Calculated Debye temperature, density and elastic constant C12 of crystals of three elements

Below are 13 crystals of three elements with their Debye temperature, density and elastic constant C12, all calculated with PET-OMat-S using UPET.

| crystal | structure | elastic Debye temperature (K) | density (g/cm³) | C12 (GPa) |
|---|---|---|---|---|
| Ta3AlRu2 | P4/mmm | 325.63 | 13.0 | 113 |
| Hf3C2N | I4/mmm | 531.37 | 13.0 | 150 |
| MnPtGe | P6_3/mmc | 219.42 | 11.6 | 136 |
| Hf2TaSi2 | P4/mbm | 388.08 | 11.4 | 100 |
| Ru4SiSn3 | R3 | 311.72 | 9.9 | 121 |
| HfZn2Al | P4/mmm | 341.91 | 8.5 | 80 |
| Fe4Co3Ni | I4/mmm | 342.84 | 8.3 | 56 |
| LaPdSb2 | P4/nmm | 200.87 | 7.8 | 36 |
| Cu2PbS2 | I4/mmm | 152.37 | 7.3 | 49 |
| ZnSnAs2 | P3m1 | 244.72 | 5.2 | 42 |
| Co2RuSi6 | I4/mmm | 464.34 | 5.2 | 103 |
| TiAl5Co | P4/mmm | 574.87 | 3.7 | 53 |
| TiAl5Cu | P4/mmm | 453.43 | 3.7 | 30 |

Where the elastic constant C12 is higher, the density tends to be higher as well. An exception: Co2RuSi6 has a higher elastic constant C12 than Fe4Co3Ni (103 GPa against 56 GPa), and still its density of 5.2 g/cm³ is lower than that of Fe4Co3Ni, 8.3 g/cm³. At 150 GPa, the elastic constant C12 of Hf3C2N is the highest. At 30 GPa, that of TiAl5Cu is the lowest. Those that contain ruthenium, 3 in all, average 112 GPa in elastic constant C12. The remaining crystals average 73 GPa.